**Comparing crystals that contain selenium by density and volume per atom**

Here the calculated density and volume per atom are shown for 16 crystals that contain selenium. The values come from AM05 calculations carried out in VASP 6.6.1. The mean atomic mass follows from the formula of each crystal, so it is known before any calculation is run.

| crystal | density (g/cm³) | volume per atom (Å³) | mean atomic mass (u) |
|---|---|---|---|
| MgZnSe2 (R-3m) | 5.3 | 19.4 | 62 |
| Ge3SnSe4 (C2/m) | 5.9 | 22.8 | 82 |
| Sn2PbTe2Se (P3m1) | 7.1 | 30.3 | 130 |
| ZnSe (zinc blende) | 5.3 | 22.6 | 72 |
| MgZnSe2 (P4/mmm) | 5.3 | 19.4 | 62 |
| AlSe (rock salt) | 4.5 | 19.7 | 53 |
| GeSe (rock salt) | 5.8 | 21.6 | 76 |
| TiSn3Se2S6 (Cm) | 4.4 | 23.5 | 63 |
| Sn4TeSeS2 (Cmmm) | 5.9 | 26.4 | 93 |
| Sc2Se3 (Pnma) | 5.3 | 20.5 | 65 |
| InAgTeSe (Pmm2) | 5.9 | 30.4 | 107 |
| PbSe (rock salt) | 8.3 | 28.8 | 143 |
| WSe3 (ReO3 type) | 6.0 | 29.2 | 105 |
| Zn4Te2SeS (Amm2) | 5.3 | 24.5 | 78 |
| MgZnSe2 (P3m1) | 4.2 | 24.5 | 62 |
| Ge2SnSe3 (P-3m1) | 6.0 | 23.1 | 83 |

A similar volume per atom does not mean a similar mean atomic mass here. The volume per atom is 28.8 Å³ for PbSe and 29.2 Å³ for WSe3, while the mean atomic mass is 143 u and 105 u. Across most of the table, the crystals with a larger volume per atom are also the ones with a higher mean atomic mass. This does not hold for MgZnSe2 (P3m1) and GeSe. Although MgZnSe2 (P3m1) has the larger volume per atom of the two (24.5 Å³ against 21.6 Å³), its mean atomic mass is lower, at 62 u against 76 u.